Volume per atom, elastic constant C11 and maximum zone-centre phonon frequency without LO shift computed for crystals of three elements

I calculated the volume per atom, elastic constant C11 and maximum zone-centre phonon frequency without LO shift of 12 crystals of three elements with MACE-MPA-0+D3(BJ), using MACE, and the values are collected in the table below.

```
crystal	volume per atom (Å³)	C11 (GPa)	max. phonon at Γ, no LO shift (cm⁻¹)
PaYO4 (I4_1/amd)	12.9	389	646.51
LiCoO2 (R-3m)	8.3	332	557.62
MgTiO3 (cubic perovskite)	11.2	331	642.92
BaTiO3 (cubic perovskite)	12.9	304	454.31
B6As5N (P31m)	12.5	265	619.05
Sn5SeS9 (P3m1)	22.6	134	350.70
MgPbO2 (P4mm)	17.0	125	556.19
ScAlSe3 (P3m1)	24.1	93	438.31
MgZn4Te5 (R3m)	29.5	79	272.95
BiSbSe3 (R3m)	27.3	71	201.65
Li3SbO4 (P-43m)	19.0	52	765.56
NaAgCl2 (P4/mmm)	21.4	51	194.07
```

I see a general trend: a higher elastic constant C11 usually comes with a smaller volume per atom. ScAlSe3 and Li3SbO4 don't fit the trend. Although ScAlSe3 has the higher elastic constant C11 (93 GPa versus 52 GPa), its volume per atom is larger: 24.1 Å³ against 19.0 Å³. The 6 crystals that contain oxygen have a mean elastic constant C11 of 256 GPa. For the others it is 116 GPa. The spread in elastic constant C11 is set by PaYO4, at 389 GPa, and NaAgCl2, at 51 GPa.